# Formation energy and mean nearest-neighbour distance in a set of crystals of space group C222

This table collects calculated formation energy and mean nearest-neighbour distance for 8 crystals of space group C222, obtained with MACE-MPA-0 in MACE 0.3.16.

```
crystal     formation energy (eV/atom)  mean nearest-neighbour distance (Å)
ZrGe3O8                         -2.112                                 1.93
GaInSb2                          0.006                                 2.93
Ta4Al11Ni                       -0.319                                 2.64
Zr2HfTiS8                       -1.343                                 2.47
AuSn8Sb                          0.012                                 2.95
HfSi2O6                         -3.129                                 1.66
CdAuPb8                          0.029                                 3.01
Al8CoNiIr2                      -0.570                                 2.50
```

The ranking by formation energy and the ranking by mean nearest-neighbour distance are identical for all crystals in the table. CdAuPb8 has the highest formation energy in the table, 0.029 eV/atom, and HfSi2O6 has the lowest, -3.129 eV/atom.